Crystals of space group Pnnm: bulk modulus and lattice parameter c

Here 6 crystals of space group Pnnm appear with their bulk modulus and lattice parameter c, each computed with PET-MAD-S 1.6+D3(BJ) using UPET.

| crystal | bulk modulus (GPa) | c (Å) |
|---|---|---|
| FeP2 | 175 | 2.6768 |
| InS | 35 | 3.9600 |
| RuP2 | 148 | 2.8681 |
| RuSb2 | 120 | 3.1845 |
| OsP2 | 179 | 2.9032 |
| RuAs2 | 147 | 2.9823 |

The table shows a tendency for the bulk modulus to decrease as the lattice parameter c increases. OsP2 and FeP2 go against this tendency: OsP2 has the larger lattice parameter c (2.9032 Å against 2.6768 Å), yet its bulk modulus is higher (179 GPa against 175 GPa). InS shows the lowest bulk modulus, 35 GPa, and OsP2 the highest, 179 GPa. The 3 crystals that contain phosphorus have a mean bulk modulus of 167 GPa, the others one of 101 GPa.